# The densities of states near the Fermi level of crystals of space group P3m1

Using the unnamed code and r2SCAN+SOC, we obtained the densities of states near the Fermi level of 8 crystals of space group P3m1, listed in the table that follows. We used structures that had previously been relaxed with r2SCAN. We include the mean atomic mass for reference. It is obtained from the formula, not computed.

```
crystal,DOS within 0.2 eV of the Fermi level (states/eV per atom),mean atomic mass (u)
Al6Cu3Ir,0.16,54.5
TaNbN2,0.22,75.5
WGeC2,0.22,70.1
NbWSi2C4,0.33,47.6
In2CuAg,0.34,100.3
InAuPd2Sn,0.38,128.7
Cd3SiS,0.39,79.5
AgAuPd2Sn,0.40,127.3
```

The density of states near the Fermi level is highest for AgAuPd2Sn (0.40 states/eV per atom) and lowest for Al6Cu3Ir (0.16 states/eV per atom). On the whole, the density of states near the Fermi level rises with the mean atomic mass. TaNbN2 and NbWSi2C4 run against this pattern. TaNbN2 has the higher mean atomic mass (75.5 u vs. 47.6 u), and still its density of states near the Fermi level, 0.22 states/eV per atom, is lower than the 0.33 states/eV per atom found for NbWSi2C4.